# Density and elastic constant C11 of crystals that contain ruthenium

For 8 crystals that contain ruthenium, the density and elastic constant C11 given below were obtained from SevenNet-l3i5 calculations performed with SevenNet 0.13.0.

<table>
<tr><th>crystal</th><th>structure</th><th>density (g/cm³)</th><th>C11 (GPa)</th></tr>
<tr><td>Ru4GeSn3</td><td>R3</td><td>10.1</td><td>184.3</td></tr>
<tr><td>La3Al2RuO9</td><td>P4/mmm</td><td>6.8</td><td>293.7</td></tr>
<tr><td>ScRuBi2O6</td><td>R3</td><td>8.2</td><td>198.5</td></tr>
<tr><td>Zr2RuN3</td><td>P-3m1</td><td>7.6</td><td>314.6</td></tr>
<tr><td>PdRu2Si3</td><td>P4mm</td><td>7.9</td><td>174.7</td></tr>
<tr><td>BaRuO3</td><td>cubic perovskite</td><td>7.1</td><td>247.5</td></tr>
<tr><td>Ru4SiGe3</td><td>R3</td><td>9.4</td><td>237.0</td></tr>
<tr><td>BaCu3Ru4O12</td><td>Im-3</td><td>7.1</td><td>320.7</td></tr>
</table>

For most of the crystals, a higher elastic constant C11 goes together with a lower density. Not all crystals follow this pattern. The elastic constant C11 is higher for Ru4SiGe3 (237.0 GPa) than for PdRu2Si3 (174.7 GPa), whereas the density of Ru4SiGe3 (9.4 g/cm³) is higher than that of PdRu2Si3 (7.9 g/cm³). The 4 crystals that contain oxygen have a mean density of 7.3 g/cm³, compared with 8.8 g/cm³ for the remainder. Of all entries, Ru4GeSn3 shows the highest density, 10.1 g/cm³, and La3Al2RuO9 the lowest, 6.8 g/cm³.